## Bulk modulus and mean nearest-neighbour distance of crystals of space group R3m

This table holds 17 crystals of space group R3m. The bulk modulus and mean nearest-neighbour distance shown for each were calculated with PET-OMat-S in UPET.

```
crystal      bulk modulus (GPa)  mean nearest-neighbour distance (Å)
Ga3InSb4                     40                               2.7098
GaInBiSb                     35                               2.8053
TiSi4C5                     192                               1.9070
TaWN                        277                               2.1761
Al2GaIn2Sb5                  42                               2.7387
MgBe3Se2S2                   68                               2.1911
ZnAl3C3                     147                               2.0004
CoNiPdPtSi8                 145                               2.3703
In5SbAs3P                    46                               2.6702
Ni3Ag4Mo                    135                               2.6469
SiGePbC                      71                               2.1292
BaHfBiSb                     47                               3.1109
Al2Ga3P4N                    83                               2.2430
In5Sb4P                      40                               2.7818
Cu5Se2S3                     79                               2.2684
Fe2NiBi3S8                   57                               2.4066
TiWMoC2                     232                               2.1161
```

In most cases, the crystals whose mean nearest-neighbour distance is larger are those whose bulk modulus is lower. Not every pair fits. The bulk modulus of CoNiPdPtSi8 is higher than that of SiGePbC (145 GPa against 71 GPa), although the mean nearest-neighbour distance of CoNiPdPtSi8 is larger (2.3703 Å against 2.1292 Å). No crystal in the table has a bulk modulus above that of TaWN (277 GPa) or below that of GaInBiSb (35 GPa). The mean nearest-neighbour distance of SiGePbC (2.1292 Å) is close to that of TiWMoC2 (2.1161 Å). Their bulk moduli, 71 GPa and 232 GPa, differ clearly. Among the 6 crystals that contain antimony, the bulk modulus averages 42 GPa. The remaining crystals average 135 GPa.